What follows is a table of 10 point defects in crystals that contain oxygen. The gap between filled and empty levels and maximum atomic spin moment in it were calculated at the HSE03 level with the unnamed code. Before these calculations, the structures had been relaxed with a different method, PBE.

| crystal | crystal structure | defect | gap between filled and empty levels (eV) | max. spin moment of an atom (μB) |
|---|---|---|---|---|
| BaTiO3 | Cmm2 | N-doped, +2.4% biaxial strain in the (110) plane, cell of 30 atoms | 2.12 | 0.64 |
| TiSiO4 | P2 | Ti vacancy (site 2 of 2), cell of 35 atoms | 1.94 | 0.75 |
| Mg2SnO4 | Imma | Ga-doped, cell of 28 atoms | 0.00 | 0.30 |
| Mg2SiGeO6 | R3 | Ge vacancy, cell of 39 atoms | 0.00 | 0.55 |
| Li2TaNbO6 | R3 | Nb vacancy, cell of 39 atoms | 0.00 | 0.91 |
| KBa3Ru2O9 | P6_3/mmc | O interstitial, cell of 31 atoms | 0.07 | 1.42 |
| HfGeO4 | I4_1/a | Nb-doped, cell of 24 atoms | 1.60 | 0.43 |
| SnP2O7 | P-1 | N-doped, cell of 40 atoms | 2.84 | 0.53 |
| LaYAl2O6 | Imm2 | Hg-doped, cell of 40 atoms | 0.87 | 0.24 |
| BiFeO3 | R3c | O vacancy, cell of 29 atoms | 1.23 | 3.93 |

There is no clear trend linking maximum atomic spin moment and gap between filled and empty levels among the entries here.